The table below lists the density of states near the Fermi level and maximum atomic spin moment of 13 point defects in crystals that contain iron, calculated with LDA in VASP.

| crystal | crystal structure | defect | DOS within 0.4 eV of the Fermi level (states/eV per atom) | max. spin moment of an atom (μB) |
|---|---|---|---|---|
| MnFe | CsCl type | Fe vacancy, cell of 31 atoms | 1.578 | 1.507 |
| TiFeCoRe | P4mm | 12.5% Hf | 1.349 | 1.164 |
| Fe2Ni | I4/mmm | Ni vacancy, −0.5% biaxial strain in the (001) plane, cell of 26 atoms | 1.263 | 2.127 |
| Fe2CoNi | P4/mmm | 12.5% Li | 1.181 | 2.525 |
| Fe7Co | Im-3m | Ni-doped, cell of 32 atoms | 1.128 | 2.168 |
| Fe3Co | R-3m | 20% Zn | 1.063 | 2.168 |
| FeNiPt2 | P4/mmm | Ga-doped, cell of 32 atoms | 1.061 | 2.948 |
| Fe3CoNi8 | P2/m | Ni vacancy (site 5 of 5), cell of 23 atoms | 0.969 | 2.668 |
| MnFe5Se6 | P-3m1 | 20% In | 0.943 | 2.622 |
| FeCoO4 | – | Cu-doped, sheet, cell of 36 atoms | 0.734 | 1.879 |
| KFe2As2 | I4/mmm | As-on-Fe antisite, cell of 25 atoms | 0.728 | 1.020 |
| Sr2FeCoO6 | Fm-3m | Fe-on-Co antisite, cell of 40 atoms | 0.374 | 2.486 |
| Li6FeNiN4 | I222 | H interstitial, cell of 25 atoms | 0.339 | 1.885 |

The maximum atomic spin moment does not follow the density of states near the Fermi level in any recognisable pattern here. Of the crystals listed, 5 contain nickel. Their mean maximum atomic spin moment is 2.431 μB, while the others have a mean of 1.877 μB.